The table lists band gaps for 14 crystals that contain tin, calculated at the TASK level with GPAW. Before these calculations, all structures had been relaxed with rev-vdW-DF2. Mean atomic masses are taken from the formulas, not from the calculations.

```
crystal	structure	mean atomic mass (u)	band gap (eV)
PbSnS2	R-3m	98	0.650
GeSnO2	Cm	56	2.586
Ge2Sn2TeS3	Pm	76	0.875
Ge2Sn2TeSe2S	Pm	88	0.943
SnPbO2	P4mm	89	1.589
Sn3Pb5TeSe7	Pm	130	0.664
MgSnO2	P4mm	44	3.070
GeSnTeSe	Pmn2_1	99	0.697
Sn2S3	Pnma	67	1.024
Sn4Se3S	Pm	93	1.333
Sn8Se7S	Cm	96	1.337
Ge2Sn2Se3S	Pm	81	1.153
PbSnS2	Cm	98	0.597
MgSnSe2	P4mm	75	1.046
```

The band gap tends to run against the mean atomic mass: a higher mean atomic mass usually comes with a smaller band gap. Compare SnPbO2 with Sn2S3: the mean atomic mass is 89 u against 67 u, while the band gap is 1.589 eV against 1.024 eV, so the band gap of SnPbO2 is larger despite its higher mean atomic mass. The mean band gap is 2.415 eV for the 3 crystals that contain oxygen and 0.938 eV for all others.